## Results for point defects in crystals that contain aluminium: maximum atomic spin moment and change in volume per atom

Listed here are the maximum atomic spin moment and change in volume per atom of 12 point defects in crystals that contain aluminium. Each value was computed with PBEsol in VASP.

```
crystal    crystal structure                                                                defect  max. spin moment of an atom (μB)  change in volume (%)
V3Al                   Pm-3n                                            Cd-doped, cell of 32 atoms                               0.0                   1.0
GaAlP2                   R3m  Sn-doped, +4.5% biaxial strain in the (0001) plane, cell of 28 atoms                               0.2                   0.7
GaAl3N4                 P3m1     C-doped, +3% biaxial strain in the (0001) plane, cell of 32 atoms                               0.2                   0.5
Y6ScAlN8                C2/m                                                               6.25% C                               0.3                   1.2
V3Al3N8                   R3                                                               12.5% C                               0.3                   2.4
AlBO3                   R-3c                                            Si-doped, cell of 40 atoms                               0.3                   2.4
AlGaO3                    Cm                                                               5.56% P                               0.3                   5.7
Al2O3                    R-3                                                              6.25% Ge                               0.4                   2.4
Al4Bi2O9                Pbam                                             N-doped, cell of 30 atoms                               0.5                   0.2
AlN                rock salt                                                              12.5% Er                               2.8                   9.6
FeAl2O4               spinel                                            Ag-doped, cell of 28 atoms                               3.7                   2.3
AlFeBi2O6                 R3                                            Mg-doped, cell of 40 atoms                               3.9                   0.9
```

Sorting these crystals by maximum atomic spin moment gives no clear order in change in volume per atom. The maximum atomic spin moment ranges from 0.0 μB for Cd-doped V3Al to 3.9 μB for Mg-doped AlFeBi2O6.